For this exercise we computed the maximum zone-centre phonon frequency without LO shift, minimum optical phonon frequency and formation energy of 9 crystals that contain lithium with MACE-MPA-0, using MACE 0.3.16, and collected the results in the following table. The mean atomic mass is included for comparison. It follows from the formula rather than from any calculation.

| crystal | structure | mean atomic mass (u) | max. phonon at Γ, no LO shift (cm⁻¹) | min. optical phonon at Γ (cm⁻¹) | formation energy (eV/atom) |
|---|---|---|---|---|---|
| LiAlAg2 | P4/mmm | 62.42 | 330.9 | 78.5 | -0.1909 |
| LiTbPb | half-Heusler | 124.36 | 363.2 | 97.3 | -0.3190 |
| NaLiFe2As2 | P4mm | 48.58 | 248.8 | 93.9 | -0.3445 |
| LiTi2Te4 | spinel | 87.58 | 362.5 | 26.0 | -0.7483 |
| Li2ScInS4 | P222_1 | 37.74 | 388.3 | 67.2 | -1.2764 |
| LiPbIO | C2/m | 89.26 | 539.1 | 35.1 | -1.3371 |
| Li7InO4 | C2/m | 18.95 | 808.1 | -204.2 | -1.4782 |
| Li6HgCl8 | Fm-3m | 35.06 | 370.7 | 56.0 | -1.6485 |
| Li6MgCl8 | Fm-3m | 23.30 | 383.1 | 96.4 | -1.9299 |

On the whole, the maximum zone-centre phonon frequency without LO shift falls as the formation energy rises: where the formation energy is higher, the maximum zone-centre phonon frequency without LO shift is usually lower. You can see an exception in Li2ScInS4 and Li6HgCl8: Li2ScInS4 has the higher formation energy of the two, -1.2764 eV/atom compared with -1.6485 eV/atom, and still its maximum zone-centre phonon frequency without LO shift (388.3 cm⁻¹) is higher than that of Li6HgCl8 (370.7 cm⁻¹). Another counterexample is found in LiPbIO and Li6MgCl8, since LiPbIO has the higher formation energy of the two (-1.3371 eV/atom, compared with -1.9299 eV/atom for Li6MgCl8) and yet its maximum zone-centre phonon frequency without LO shift, 539.1 cm⁻¹, is higher than the 383.1 cm⁻¹ of Li6MgCl8. The maximum zone-centre phonon frequency without LO shift ranges from 248.8 cm⁻¹ for NaLiFe2As2 up to 808.1 cm⁻¹ for Li7InO4. Where the table gives a negative phonon frequency, the frequency is in fact imaginary, and we take this as a sign that the structure is not stable as it stands.